### Crystals that contain zinc: volume per atom, band gap and density

For 9 crystals that contain zinc, the volume per atom, band gap and density were computed with PBE, using the unnamed code. The results are given in the table.

| crystal | structure | volume per atom (Å³) | band gap (eV) | density (g/cm³) |
|---|---|---|---|---|
| ZnCdCu2F8 | Cmme | 12.06 | 1.0 | 5.24 |
| ZnSO4 | F-43m | 20.31 | 4.2 | 2.20 |
| Cu2ZnSnS4 | I-42m | 20.43 | 0.0 | 4.46 |
| ZnHg4S5 | R3m | 25.47 | 0.0 | 6.70 |
| ZnIn2SnO6 | P-6m2 | 13.22 | 0.0 | 6.40 |
| ZnCuPb2O4 | P4/mmm | 16.48 | 0.0 | 7.65 |
| ZnCd3Te4 | P-43m | 34.44 | 0.7 | 5.50 |
| Zn2Hg2Te3Se | R3m | 31.57 | 0.0 | 6.53 |
| ZnCdNi2O4 | Cm | 12.62 | 0.0 | 5.91 |

We see no clear trend connecting the volume per atom to the density here. To obtain the density, divide the mean atomic mass by the volume per atom. If the mass is given in u and the volume in Å³, a factor of 1.6605 converts the result to g/cm³. Looking at the volume per atom column, the largest value is 34.44 Å³ for ZnCd3Te4 and the smallest is 12.06 Å³ for ZnCdCu2F8. Keep in mind that PBE usually gives band gaps smaller than the measured values. Whether all of these crystals can be made is not something these calculations show, and some of them exist only on paper.